# Crystals of space group Pmmn that contain nickel and their lattice parameter c and mean nearest-neighbour distance

We calculated the lattice parameter c and mean nearest-neighbour distance of 10 crystals of space group Pmmn that contain nickel with PBEsol, using GPAW, and the results are listed below.

\begin{tabular}{lrr}
\hline
crystal & c (Å) & mean nearest-neighbour distance (Å) \\
\hline
NiAg2Sn & 5.163 & 2.713 \\
NiCu2Sn & 4.748 & 2.581 \\
Ni3Sb & 4.477 & 2.552 \\
Ni3Sn & 4.488 & 2.525 \\
TaNi3 & 4.498 & 2.501 \\
NbNi3 & 4.495 & 2.498 \\
Ni3Mo & 4.408 & 2.478 \\
NiCu & 4.303 & 2.458 \\
TiNiSi2 & 4.852 & 2.373 \\
NiSi & 4.691 & 2.341 \\
\hline
\end{tabular}

The largest lattice parameter c in the table belongs to NiAg2Sn (5.163 Å). The smallest lattice parameter c belongs to NiCu (4.303 Å). Sorting by lattice parameter c does not bring any clear order into mean nearest-neighbour distance for this set. The mean lattice parameter c is 4.800 Å for the 3 crystals that contain tin and 4.532 Å for all others.